## Band gap and formation energy of crystals of space group I-4

I ran PBEsol calculations in GPAW 26.7.0 for 15 crystals of space group I-4, and the table gives the resulting band gap and formation energy.

```json
[
  {"crystal": "BaMgZrHfO6", "band gap (eV)": 3.84, "formation energy (eV/atom)": -3.1339},
  {"crystal": "Li2AlInS4", "band gap (eV)": 2.87, "formation energy (eV/atom)": -1.1192},
  {"crystal": "ZnGa2S4", "band gap (eV)": 2.25, "formation energy (eV/atom)": -0.7549},
  {"crystal": "Al2CuAgS4", "band gap (eV)": 1.60, "formation energy (eV/atom)": -0.7904},
  {"crystal": "MgGaInTe4", "band gap (eV)": 1.20, "formation energy (eV/atom)": -0.4408},
  {"crystal": "Al5BiP4", "band gap (eV)": 1.16, "formation energy (eV/atom)": -0.4047},
  {"crystal": "MgZn4O5", "band gap (eV)": 1.11, "formation energy (eV/atom)": -1.6948},
  {"crystal": "CdHgSnS4", "band gap (eV)": 0.94, "formation energy (eV/atom)": -0.4017},
  {"crystal": "NaGa2AgSe4", "band gap (eV)": 0.91, "formation energy (eV/atom)": -0.6013},
  {"crystal": "MgAg2SnS4", "band gap (eV)": 0.67, "formation energy (eV/atom)": -0.5556},
  {"crystal": "SbPS4", "band gap (eV)": 0.36, "formation energy (eV/atom)": -0.1500},
  {"crystal": "Ag2HgGeS4", "band gap (eV)": 0.33, "formation energy (eV/atom)": -0.2496},
  {"crystal": "CdHgSnTe4", "band gap (eV)": 0.15, "formation energy (eV/atom)": -0.1985},
  {"crystal": "MgAu2SnS4", "band gap (eV)": 0.00, "formation energy (eV/atom)": -0.4180},
  {"crystal": "CdCu2SnSe4", "band gap (eV)": 0.00, "formation energy (eV/atom)": -0.3390}
]
```

In terms of formation energy, SbPS4 was at the top with -0.1500 eV/atom and BaMgZrHfO6 at the bottom with -3.1339 eV/atom. The formation energy and the band gap tended to move in opposite directions: where the formation energy was higher, the band gap was mostly smaller. One exception was SbPS4: its formation energy was higher than that of MgAu2SnS4 (-0.1500 eV/atom against -0.4180 eV/atom), yet its band gap was larger (0.36 eV against 0.00 eV). The 5 crystals that contain magnesium had a mean formation energy of -1.2486 eV/atom, against -0.5009 eV/atom for the rest.